We calculated band gaps for 14 crystals that contain zinc with PBE+D3, using Quantum ESPRESSO, and put the results in the table below. For the structures, we started from ones relaxed with PBE. The mean atomic mass is fixed by the formula alone and isn't an output of the calculations.

```
crystal       structure  mean atomic mass (u)  band gap (eV)
NaZnP2HO7           P-1                    22            4.5
ZnSiN2           Pna2_1                    30            3.2
Mg3ZnO4            R-3m                    25            3.2
MgZnO2             R-3m                    30            2.4
Zn2SeS            P-4m2                    60            1.5
MgZn2O3            Imm2                    34            1.5
ZnBeCd2Se4           Pm                    77            0.9
ZnO            P4_2/mnm                    41            0.8
ZnCdSe2          P6_3mc                    84            0.6
MgZn2N2           P-3m1                    37            0.2
Mg2Zn2CdCuO6         Cm                    38            0.0
Cu2ZnSnS4         I-42m                    55            0.0
Zn2Hg2TeSeS2         Pm                   100            0.0
ZnHgTeS            P3m1                   106            0.0
```

Mean atomic mass and band gap mostly pull in opposite directions in this table. One exception is Zn2SeS against MgZn2N2: Zn2SeS has the higher mean atomic mass (60 u versus 37 u), but its band gap is larger, 1.5 eV versus 0.2 eV. The 4 crystals that contain sulfur have a mean band gap of 0.4 eV, the rest 1.7 eV.